Calculations with r2SCAN, run in VASP 6.6.1, provide the mean nearest-neighbour distance and minimum direct gap of the 10 crystals of space group R-3m listed below. The mean atomic mass is obtained from the formula, not from the computational results.

\begin{tabular}{lrrr}
\hline
crystal & mean nearest-neighbour distance (Å) & minimum direct gap (eV) & mean atomic mass (u) \\
\hline
NaInS2 & 2.704 & 2.52 & 50.48 \\
YSF & 2.334 & 3.90 & 46.65 \\
LaGe2BiO6 & 2.009 & 1.35 & 58.91 \\
ScAuF4 & 2.163 & 1.03 & 52.99 \\
Ge2C3 & 1.771 & 0.38 & 36.26 \\
HfSn3S8 & 2.567 & 1.16 & 65.92 \\
Al3GaH12 & 1.713 & 3.77 & 10.17 \\
YScN2 & 2.343 & 1.08 & 40.47 \\
TlBiTe2 & 3.234 & 0.66 & 167.14 \\
ScCuSe2 & 2.359 & 1.80 & 66.61 \\
\hline
\end{tabular}

As a rule, those crystals whose mean atomic mass is higher also have a mean nearest-neighbour distance that is larger. An exception is LaGe2BiO6 compared with YScN2. Its mean atomic mass is higher: 58.91 u versus 40.47 u. Its mean nearest-neighbour distance is smaller: 2.009 Å versus 2.343 Å. The mean nearest-neighbour distance is largest for TlBiTe2, with 3.234 Å, and smallest for Al3GaH12, with 1.713 Å.